Crystals that contain indium: mean nearest-neighbour distance and density

I run PBE calculations in GPAW for 13 crystals that contain indium, and the table shows the resulting mean nearest-neighbour distance and density. The mean atomic mass is not a calculated result. It follows from the formula alone.

```
crystal               mean nearest-neighbour distance (Å)  density (g/cm³)  mean atomic mass (u)
InBAsN (R3m)                                         1.85            5.839                    54
In3B3AsP5 (P3m1)                                     2.19            4.459                    51
In4AsN3 (P-43m)                                      2.28            6.345                    72
ScInN2 (P-3m1)                                       2.29            6.400                    47
Nb2InCoS2 (Pm)                                       2.35            7.048                    71
InCuTeS (I2_12_12_1)                                 2.47            5.348                    85
AlIn4SbP4 (Cm)                                       2.53            4.537                    73
AlIn5As3P3 (Cm)                                      2.55            4.750                    77
GaInSbAs (I-4m2)                                     2.62            5.314                    95
In4SbAsP2 (Pmm2)                                     2.65            5.077                    90
In4SbAs2P (Pm)                                       2.65            5.245                    95
InCu6Sn (P4/mmm)                                     2.74            8.775                    77
InAg3 (Cu3Au type)                                   2.99            9.613                   110
```

As a rule, though not a strict one, a crystal with a larger mean nearest-neighbour distance also has a higher mean atomic mass. Compare InCu6Sn with GaInSbAs. The mean nearest-neighbour distance is 2.74 Å for InCu6Sn and 2.62 Å for GaInSbAs. The mean atomic mass is 77 u and 95 u. So InCu6Sn has the larger mean nearest-neighbour distance and yet the lower mean atomic mass. The mean nearest-neighbour distance ranges from 1.85 Å for InBAsN up to 2.99 Å for InAg3.